A survey of sulfur interstitials in crystals that contain sulfur by calculated defect formation energy and gap between filled and empty levels

Listed below are 11 sulfur interstitials in crystals that contain sulfur, each with its defect formation energy and gap between filled and empty levels as calculated with PBEsol in GPAW 26.7.0.

```
crystal     crystal structure                                                                      defect  defect formation energy (eV)  gap between filled and empty levels (eV)
Ge3Sn3Te5S                 P1                                            S interstitial, cell of 25 atoms                           0.7                                     0.063
TiS2                    Fd-3m                                            S interstitial, cell of 25 atoms                           1.1                                     0.077
MnS                      R-3m                                            S interstitial, cell of 29 atoms                           1.2                                     0.293
CdHgS2                   P3m1                                            S interstitial, cell of 37 atoms                           1.2                                     0.026
Zn4TeSe2S                  Pm                                            S interstitial, cell of 33 atoms                           1.3                                     1.060
Zn2BeCdS4                P3m1                                            S interstitial, cell of 33 atoms                           1.4                                     1.682
CdHg2S3                  P3m1                                            S interstitial, cell of 25 atoms                           1.4                                     0.359
CdZnS2                   P3m1                                            S interstitial, cell of 33 atoms                           1.5                                     0.988
MgZn2CdS4                P3m1  S interstitial, +1.5% biaxial strain in the (0001) plane, cell of 33 atoms                           1.5                                     1.123
Zn2SeS                    R3m                                            S interstitial, cell of 29 atoms                           1.8                                     1.573
NaS                  P6_3/mmc    S interstitial, +1% biaxial strain in the (0001) plane, cell of 33 atoms                           2.3                                     1.257
```

Where the gap between filled and empty levels is larger, the defect formation energy is usually higher too. An exception appears with the S interstitial in Zn2BeCdS4 and the S interstitial in CdZnS2. Although the S interstitial in Zn2BeCdS4 has the larger gap between filled and empty levels (1.682 eV against 0.988 eV), its defect formation energy of 1.4 eV is lower than the 1.5 eV of the S interstitial in CdZnS2. At the top of the range in defect formation energy stands the S interstitial in NaS with 2.3 eV, while the S interstitial in Ge3Sn3Te5S, with 0.7 eV, sits at the bottom. The defects are neutral, and their energies are for atoms exchanged with the pure elements.